## Crystals of four elements: elastic constant C13 and mean nearest-neighbour distance

The following table contains the elastic constant C13 and mean nearest-neighbour distance of 11 crystals of four elements. All values are calculated, using MACE-MPA-0 in MACE.

```
crystal	structure	C13 (GPa)	mean nearest-neighbour distance (Å)
RbAgIBr	R3m	13.23	3.1353
MgZnPb2Sb4	I-4	37.77	2.7405
Zr2AuIrSn2	R3m	75.17	2.7341
ScBiSO2	I4mm	32.17	2.3465
Ba2CeSnO6	P4/mmm	66.49	2.3041
La2MoN2O2	P-6m2	61.85	2.2927
Co3PtSiS2	R-3m	86.06	2.2777
La2LuScO6	P3m1	69.24	2.2360
LaTiSO2	P4/mmm	76.82	2.2350
Al3Ga2BN6	P3m1	87.81	1.8285
FeNi2PO6	R3	133.61	1.8240
```

Crystals with a higher elastic constant C13 tend to have a smaller mean nearest-neighbour distance. Zr2AuIrSn2 and La2MoN2O2 run against this tendency. Zr2AuIrSn2 has the higher elastic constant C13 of the two (75.17 GPa against 61.85 GPa), yet its mean nearest-neighbour distance is larger (2.7341 Å against 2.2927 Å). The elastic constant C13 ranges from 13.23 GPa for RbAgIBr to 133.61 GPa for FeNi2PO6.

Whether each of these crystals can be made is not settled by such calculations, and several exist only on paper.